### Hydrogen interstitials in crystals that contain nitrogen compared by maximum shift of a host atom, maximum gap near the Fermi level and defect formation energy

The table below lists the maximum shift of a host atom, maximum gap near the Fermi level and defect formation energy of 12 hydrogen interstitials in crystals that contain nitrogen, all calculated with r2SCAN in VASP.

| crystal | crystal structure | defect | max. shift of a host atom (Å) | max. gap near the Fermi level (eV) | defect formation energy (eV) |
|---|---|---|---|---|---|
| Ga3InN4 | P3m1 | H interstitial, cell of 33 atoms | 0.34 | 1.06 | 1.8 |
| Si3GeSn2N8 | Pm | H interstitial, cell of 29 atoms | 0.52 | 0.65 | 0.5 |
| YScInN3 | Imm2 | H interstitial, cell of 31 atoms | 0.28 | 1.72 | 1.6 |
| Ti5SiN8 | I-4 | H interstitial, cell of 29 atoms | 0.12 | 1.28 | 0.3 |
| Al2GaIn3N6 | P3m1 | H interstitial, cell of 37 atoms | 0.50 | 0.38 | 1.9 |
| Si3N4 | I-43d | H interstitial, cell of 29 atoms | 0.09 | 4.65 | 3.8 |
| Hf3N4 | I-43d | H interstitial, cell of 29 atoms | 0.16 | 1.35 | 2.5 |
| LiSi2N3 | Cmc2_1 | H interstitial, cell of 37 atoms | 0.51 | 3.31 | 3.2 |
| BeSiN2 | I-42d | H interstitial, cell of 33 atoms | 0.62 | 3.19 | 3.6 |
| AlN | wurtzite | H interstitial, cell of 37 atoms | 0.04 | 1.88 | 3.0 |
| Al2GaN3 | C222 | H interstitial, cell of 25 atoms | 0.32 | 3.43 | 3.7 |
| ScAl2N3 | Immm | H interstitial, cell of 31 atoms | 0.30 | 1.93 | 2.7 |

The maximum gap near the Fermi level and the defect formation energy are broadly linked, in that crystals with a larger maximum gap near the Fermi level mostly show a higher defect formation energy. The tendency does not hold everywhere. Compared with the H interstitial in Al2GaIn3N6, the H interstitial in Ti5SiN8 has a larger maximum gap near the Fermi level (1.28 eV against 0.38 eV) but a lower defect formation energy (0.3 eV against 1.9 eV).

The maximum gap near the Fermi level ranges from 0.38 eV for the H interstitial in Al2GaIn3N6 up to 4.65 eV for the H interstitial in Si3N4. The 3 crystals that contain indium have a mean maximum gap near the Fermi level of 1.05 eV, while the rest average 2.41 eV.